**Point defects in crystals that contain arsenic: change in volume per atom and distance to the site's neighbours**

The table lists change in volume per atom and distance to the site's neighbours for 8 point defects in crystals that contain arsenic. All values were calculated with GFN1-xTB in tblite 0.8.0.

```
crystal      crystal structure                                                              defect  change in volume (%)  mean distance to neighbours (Å)
In3AsP2                   P3m1                                                            12.5% Se                 1.812                            2.688
In2AsP                   P-4m2                                                            12.5% Sn                 1.727                            2.766
AlGa2In3As6               P3m1                                          Te-doped, cell of 36 atoms                 1.001                            2.644
AlAs               zinc blende                                          Zn-doped, cell of 32 atoms                 0.920                            2.539
Al6As5P                     Pm                                          Mg-doped, cell of 24 atoms                 0.860                            2.487
Al2GaAs3                  Imm2                                                              10% Si                 0.628                            2.355
Ga2InAs2P                 P3m1                                                            5.56% Si                 0.061                            2.313
AlInAsP                    R3m  Ge-doped, +3% biaxial strain in the (0001) plane, cell of 28 atoms                −0.370                            2.577
```

Crystals with a larger change in volume per atom mostly have a larger distance to the site's neighbours as well. Compare Mg-doped Al6As5P and Ge-doped AlInAsP. For Mg-doped Al6As5P, the change in volume per atom is 0.860 %, for Ge-doped AlInAsP it is −0.370 %. So the change in volume per atom of Mg-doped Al6As5P is larger. But the distance to the site's neighbours of Mg-doped Al6As5P, 2.487 Å, is smaller than that of Ge-doped AlInAsP, 2.577 Å.